### Mean nearest-neighbour distance and minimum direct gap for a set of crystals of space group P4/mmm that contain oxygen

For 10 crystals of space group P4/mmm that contain oxygen, I calculated the mean nearest-neighbour distance and minimum direct gap with r2SCAN in VASP 6.6.1. The results are in the table below.

```
crystal,mean nearest-neighbour distance (Å),minimum direct gap (eV)
Sr2TaInO6,2.1496,2.8
TaO2F,1.9568,3.0
YMgNO,2.2575,1.6
CsLiNb2O6,2.1754,1.9
SrSn2PbO6,2.2028,3.1
W2MoO9,1.9005,0.9
NbO2F,1.9558,2.4
Sr2TiPbO6,2.1485,1.5
RbLiTa2O6,2.1559,2.6
LiZr2AlO6,2.1602,0.6
```

The minimum direct gap is largest for SrSn2PbO6 and smallest for LiZr2AlO6, at 3.1 eV and 0.6 eV. I see no clear relation between the mean nearest-neighbour distance and the minimum direct gap in this table. Sr2TaInO6 and LiZr2AlO6 have nearly the same mean nearest-neighbour distance (2.1496 Å and 2.1602 Å) but clearly different values of minimum direct gap (2.8 eV and 0.6 eV). Taking separately the 3 crystals that contain tantalum, I find a mean minimum direct gap of 2.8 eV, compared with 1.7 eV for the other crystals.

Please bear in mind that some of these crystals exist only on paper, and calculations of this kind cannot show whether all of them can be made.